**Computed change in volume per atom, gap between filled and empty levels and distance to the site's neighbours of carbon-doped crystals**

The table below lists the change in volume per atom, gap between filled and empty levels and distance to the site's neighbours of 7 carbon-doped crystals, calculated with PBE+D3(BJ) in VASP.

```
crystal	crystal structure	defect	change in volume (%)	gap between filled and empty levels (eV)	mean distance to neighbours (Å)
Si3N4	P6_3/m	C-doped, cell of 28 atoms	1.4	0.385	1.813
Al3NO3	R-3m	C-doped, cell of 28 atoms	1.4	0.000	1.961
AsPN2F4	Cm	C-doped, cell of 24 atoms	1.3	1.044	1.783
Ge3N4	P6_3/m	C-doped, cell of 28 atoms	1.2	0.523	1.919
AlN	rock salt	C-doped, cell of 32 atoms	1.1	0.000	2.022
InAlN2	P3m1	C-doped, cell of 48 atoms	0.5	0.000	2.222
Al2SeS	P-6m2	C-doped, cell of 32 atoms	-3.0	0.000	2.000
```

The distance to the site's neighbours and the change in volume per atom largely move against each other, and a smaller change in volume per atom is found mostly among the crystals whose distance to the site's neighbours is larger. Compare C-doped Al3NO3 with C-doped AsPN2F4. The former has the larger distance to the site's neighbours, 1.961 Å against 1.783 Å, but its change in volume per atom is larger, 1.4 % against 1.3 %.